### Phosphorus-doped crystals that contain carbon: substitution energy and distance to the site's neighbours

The following table gives the calculated substitution energy and distance to the site's neighbours for each of 8 phosphorus-doped crystals that contain carbon. All values were obtained with MACE-MPA-0 in MACE.

```
crystal  crystal structure                     defect  substitution energy (eV)  mean distance to neighbours (Å)
Zr2CN                P-3m1  P-doped, cell of 36 atoms                       0.2                             2.49
Zr2AlC            P6_3/mmc  P-doped, cell of 32 atoms                       0.2                             2.46
Si4Ge3C               Amm2  P-doped, cell of 32 atoms                      -2.1                             2.44
Nb2CS             P6_3/mmc  P-doped, cell of 32 atoms                       0.2                             2.42
Nb2C             CdI2 type  P-doped, cell of 27 atoms                       0.9                             2.35
HfTiCN                P4mm  P-doped, cell of 32 atoms                       2.8                             2.35
TiSiC2                P3m1  P-doped, cell of 48 atoms                       0.3                             2.24
SiSnC2                P3m1  P-doped, cell of 36 atoms                       1.4                             1.92
```

On the whole, crystals with a larger distance to the site's neighbours have a lower substitution energy. The tendency does not hold in every case. Compare P-doped Zr2CN and P-doped Si4Ge3C: the former has the larger distance to the site's neighbours (2.49 Å against 2.44 Å), but its substitution energy is higher (0.2 eV against -2.1 eV).

The defect energies are for neutral defects, with atoms exchanged with the pure elements.